**Overview of the calculated minimum direct gaps of crystals that contain arsenic**

The minimum direct gaps reported here for 14 crystals that contain arsenic are calculated values. They were obtained with CP2K, using PBE. The geometries were not relaxed in these calculations but had been optimized earlier with PBEsol. The mean atomic mass is given for reference and is derived from the chemical formula alone. The calculations do not establish that each of these crystals can be made, and several are known only as hypothetical structures.

```
crystal            mean atomic mass (u)  minimum direct gap (eV)
AlAsO4 (P3_121)                      28                    3.990
Al3GaAsP3 (Cm)                       40                    1.765
AlB5As2P4 (Cm)                       30                    1.517
Al5As2P3 (Imm2)                      38                    1.339
Al3InAs4 (Cm)                        62                    1.260
Al5GaAs6 (P3m1)                      55                    1.231
GaAlAs2 (P-4m2)                      62                    1.058
Al2BAs3 (I-4m2)                      48                    0.877
Ga3AlAs4 (Pmm2)                      67                    0.775
Ga2InAsP2 (Imm2)                     65                    0.699
Al6Sb3As2P (P3m1)                    59                    0.490
Al8Sb4AsP3 (R3m)                     54                    0.387
FeAs4 (C2/c)                         71                    0.340
CoAs2 (P2_1/c)                       70                    0.286
```

Where the minimum direct gap is larger, the mean atomic mass is mostly lower. One deviation from the trend is found when Al3InAs4 is compared with Al8Sb4AsP3: with a larger minimum direct gap (1.260 eV against 0.387 eV), Al3InAs4 nevertheless has a mean atomic mass that is higher (62 u against 54 u). When the crystals are divided according to whether they contain aluminium, the mean minimum direct gap is 1.335 eV for the 11 that do and 0.442 eV for those that do not. The minimum direct gap is largest for AlAsO4 (3.990 eV) and smallest for CoAs2 (0.286 eV).